## Table of volume per atom, formation energy and density for crystals of space group I4mm

I computed the volume per atom, formation energy and density of 12 crystals of space group I4mm at the PBE level with VASP, and the table below summarizes the values. The mean atomic mass follows from the formula alone and is not a result of the calculations. PBE usually gives volumes slightly larger than measured, and so densities slightly too low. I should add that these results say nothing about whether each crystal can actually be made. Some have not been made and exist only on paper.

| crystal | volume per atom (Å³) | mean atomic mass (u) | formation energy (eV/atom) | density (g/cm³) |
|---|---|---|---|---|
| ScGaInAs3 | 22.52 | 76 | -0.42 | 5.582 |
| LaAl3Pd | 20.64 | 65 | -0.72 | 5.251 |
| KYZn6P5 | 19.47 | 52 | -0.34 | 4.430 |
| LiYZn6P5 | 18.79 | 49 | -0.28 | 4.370 |
| NaYZn6P5 | 18.76 | 51 | -0.31 | 4.488 |
| GdCo2GeSn | 17.93 | 93 | -0.43 | 8.639 |
| Ca3TaBiO7 | 17.47 | 52 | -2.36 | 4.929 |
| LuCo2GeSn | 17.32 | 97 | -0.38 | 9.285 |
| Au6Pt6W3Mo | 16.54 | 187 | 0.33 | 18.828 |
| Pd2Pt2SiGe3 | 15.91 | 106 | -0.42 | 11.074 |
| CrMo2TeO12 | 14.96 | 35 | -1.45 | 3.910 |
| AlRhRu | 13.80 | 77 | -0.40 | 9.266 |

Of the crystals in the table, Au6Pt6W3Mo has the highest density (18.828 g/cm³) and CrMo2TeO12 the lowest (3.910 g/cm³). As a rule, though with some exceptions, I find a higher mean atomic mass for crystals whose density is higher. The tendency does not hold for NaYZn6P5 and KYZn6P5. The density of NaYZn6P5 is higher (4.488 g/cm³, against 4.430 g/cm³ for KYZn6P5). Its mean atomic mass is lower (51 u, against 52 u). Averaged over the 3 crystals that contain phosphorus, the density is 4.429 g/cm³. For the remaining crystals, the mean is 8.529 g/cm³.